Formation energy and Young's modulus of crystals of three elements, a worked exercise

The table below lists the formation energy and Young's modulus of 9 crystals of three elements, all calculated with PET-OMAD-S in UPET.

```
crystal	structure	formation energy (eV/atom)	Young's modulus (GPa)
Ge2Pb3C	I-4m2	0.79	48.87
B2SbAs	R3m	0.23	199.32
Zn3Cu3P4	P-43m	0.04	81.93
Al2SbAs	P-3m1	-0.11	73.89
MgZnAu6	P4/mmm	-0.27	74.07
TaNbAl6	Amm2	-0.37	208.92
MoSiGe	Pmc2_1	-0.39	296.19
ScVB2	Pmn2_1	-0.64	348.37
Al4RhIr3	Im-3m	-0.97	283.97
```

Of all the crystals listed, ScVB2 has the highest Young's modulus (348.37 GPa) and Ge2Pb3C the lowest (48.87 GPa). As a general tendency, where the Young's modulus is higher, the formation energy is lower. Compare B2SbAs with Al2SbAs: B2SbAs has the higher Young's modulus, 199.32 GPa as against 73.89 GPa, and yet its formation energy (0.23 eV/atom) is higher than that of Al2SbAs (-0.11 eV/atom).